Below you'll find surface energy and mean nearest-neighbour distance for 15 films with (11-20) faces. These are calculated values (MACE-MPA-0, run in MACE 0.3.16).

```
crystal            crystal structure    film  surface energy (J/m²)  mean nearest-neighbour distance (Å)
CoNiRu(11-20)                   P3m1   5.2 Å                    2.4                                 2.42
ZnCdO2(11-20)                   P3m1   3.4 Å                    0.5                                 1.96
Al2BiAs(11-20)                  P3m1  12.8 Å                    0.3                                 2.55
Al2InAsP2(11-20)                P3m1   6.0 Å                    0.6                                 2.38
NiCuSb2(11-20)                 P-3m1   6.1 Å                    0.7                                 2.55
AlN(11-20)                  wurtzite   4.7 Å                    2.2                                 1.83
NiPd(11-20)                  WC type   5.3 Å                    1.6                                 2.46
Al2AsP(11-20)                   P3m1  11.8 Å                    0.6                                 2.37
AlP(11-20)                  wurtzite   5.8 Å                    0.8                                 2.33
GaBP2(11-20)                    P3m1   3.5 Å                    0.4                                 1.99
Zr2NiPtSn2(11-20)                R3m   4.4 Å                    1.5                                 2.60
Pd2BiSb(11-20)                 P-6m2   6.3 Å                    0.7                                 2.72
AlCo(11-20)                  WC type   4.1 Å                    2.0                                 2.37
Zr(11-20)                        hcp   8.0 Å                    1.6                                 3.07
FeCo(11-20)                     R-3m   5.1 Å                    2.3                                 2.44
```

There's no clear trend linking the surface energy to the mean nearest-neighbour distance among these crystals. The mean surface energy is 2.2 J/m² among the 3 crystals that contain cobalt and 1.0 J/m² among the remaining ones.